Here are 9 films with (10-10) faces that contain nitrogen with their mean nearest-neighbour distance and surface energy. These values come from CHGNet 0.3.0 calculations run in the chgnet package.

| crystal | crystal structure | film | mean nearest-neighbour distance (Å) | surface energy (J/m²) |
|---|---|---|---|---|
| ZrN(10-10) | NiAs type | 11.0 Å | 2.2641 | 1.0 |
| HfN(10-10) | NiAs type | 10.8 Å | 2.2266 | 1.0 |
| NbN(10-10) | NiAs type | 10.2 Å | 2.1747 | 0.7 |
| InN(10-10) | wurtzite | 12.3 Å | 2.1481 | 0.6 |
| Ta2N(10-10) | P-31m | 13.7 Å | 2.1308 | 1.6 |
| ZrHfN2(10-10) | R-3m | 4.6 Å | 2.1079 | 1.4 |
| GaN(10-10) | wurtzite | 8.4 Å | 1.9030 | 1.0 |
| AlN(10-10) | P6_3/mmc | 14.3 Å | 1.8892 | 1.4 |
| Al2GaB3P3N3(10-10) | P31m | 9.6 Å | 1.7383 | 0.5 |

In this set, ZrN(10-10) has the largest mean nearest-neighbour distance, 2.2641 Å, and Al2GaB3P3N3(10-10) the smallest, 1.7383 Å. If you compare the mean nearest-neighbour distance column with the surface energy column, there is no clear pattern between them in this set. Compare InN(10-10) and Ta2N(10-10). Their mean nearest-neighbour distance is almost equal, 2.1481 Å and 2.1308 Å, while the surface energy is 0.6 J/m² for InN(10-10) and 1.6 J/m² for Ta2N(10-10).